Computed substitution energy and distance to the site's neighbours of selected bismuth-doped crystals

For each of 20 bismuth-doped crystals, the table lists the substitution energy and distance to the site's neighbours. These are computed values, obtained with PBEsol as implemented in the unnamed code.

```
crystal,crystal structure,defect,substitution energy (eV),mean distance to neighbours (Å)
Sr2As,I4/mmm,"Bi-doped, cell of 30 atoms",0.4,3.449
LaScO3,Pnma,"Bi-doped, cell of 40 atoms",6.0,2.626
PdPtSiGe,P2_1/m,"Bi-doped, cell of 32 atoms",1.5,2.835
AuPdSn8,C222,"Bi-doped, cell of 30 atoms",0.2,3.017
Si3Sn,P2_1/m,"Bi-doped, cell of 32 atoms",0.8,2.747
Ag,P6_3/mmc,"Bi-doped, cell of 48 atoms",0.4,2.957
Hf2SiC,Pmn2_1,"Bi-doped, cell of 32 atoms",1.0,2.961
RhSn2,I4/mcm,"Bi-doped, cell of 24 atoms",0.6,3.251
Ta2VO6,P4_2/mnm,"Bi-doped, cell of 36 atoms",4.4,2.273
SnPb3O6,R-3,"Bi-doped, cell of 40 atoms",2.2,2.146
PtSi,Pnma,"Bi-doped, cell of 32 atoms",5.1,2.891
Co2CuS4,spinel,"Bi-doped, cell of 28 atoms",1.9,2.554
GeSb2Se4,–,"Bi-doped, sheet, cell of 28 atoms",1.2,2.808
MoTe2,–,"Bi-doped, sheet, cell of 36 atoms",1.5,2.862
ZrO2,rutile,"Bi-doped, cell of 24 atoms",7.8,2.216
Mg2Si2AsP3,C2,"Bi-doped, cell of 64 atoms",1.3,2.704
Zn3TeSeS,P3m1,"Bi-doped, cell of 36 atoms",2.9,2.633
AgCSN,Pnnm,"Bi-doped, cell of 32 atoms",2.0,2.218
Hf2CN,P-3m1,"Bi-doped, cell of 36 atoms",7.0,2.453
Al2Ga4Sb5As,P3m1,"Bi-doped, cell of 48 atoms",0.5,2.696
```

The distance to the site's neighbours ranges from 2.146 Å for Bi-doped SnPb3O6 to 3.449 Å for Bi-doped Sr2As. On the whole, a larger distance to the site's neighbours goes together with a lower substitution energy in this table.

Compare Bi-doped PtSi with Bi-doped Al2Ga4Sb5As. The distance to the site's neighbours of Bi-doped PtSi is larger (2.891 Å against 2.696 Å), while its substitution energy is higher (5.1 eV against 0.5 eV), contrary to the tendency. Likewise, Bi-doped LaScO3 does not follow the tendency when set beside Bi-doped SnPb3O6. Although Bi-doped LaScO3 has a larger distance to the site's neighbours than Bi-doped SnPb3O6 (2.626 Å and 2.146 Å), its substitution energy is higher, at 6.0 eV against 2.2 eV for Bi-doped SnPb3O6. Bi-doped PtSi and Bi-doped MoTe2 have nearly the same distance to the site's neighbours (2.891 Å and 2.862 Å) but clearly different substitution energy (5.1 eV and 1.5 eV). The 4 crystals that contain oxygen have a mean distance to the site's neighbours of 2.315 Å. For the others, the mean is 2.815 Å. All defects considered here are neutral. Their energies refer to atoms exchanged with the pure elements.